The following table covers 9 crystals of space group C2/m. Their density and volume per atom are not measured values but results of PET-MAD-S 1.6 calculations that I carried out with UPET 0.3.1. I obtained the mean atomic mass from the formula, not from the calculations.

```
crystal      density (g/cm³)  mean atomic mass (u)  volume per atom (Å³)
RuOs                    17.5                145.65                13.788
IrSe2                    9.9                116.72                19.615
Ni3Sn4                   8.7                 92.99                17.706
Lu3InN4                 11.1                 86.97                12.989
HfTi3Se8                 5.8                 79.49                22.828
Ni3Se4                   7.0                 70.28                16.657
Ti3TaZn2Si2              7.1                 63.94                14.906
AgPS3                    3.5                 47.00                22.116
Si                       2.2                 28.09                21.034
```

Where one crystal has a higher density than another, its volume per atom is in most cases smaller. IrSe2 does not fit this tendency: its density is higher than that of Ni3Se4 (9.9 g/cm³ against 7.0 g/cm³), yet its volume per atom is larger (19.615 Å³ against 16.657 Å³). The mean atomic mass of IrSe2 is 116.72 u, and that of Ni3Se4 is 70.28 u. This difference in mass explains why IrSe2 is denser than Ni3Se4 although each of its atoms occupies more volume. Of the crystals in the table, HfTi3Se8 has the largest volume per atom (22.828 Å³) and Lu3InN4 the smallest (12.989 Å³).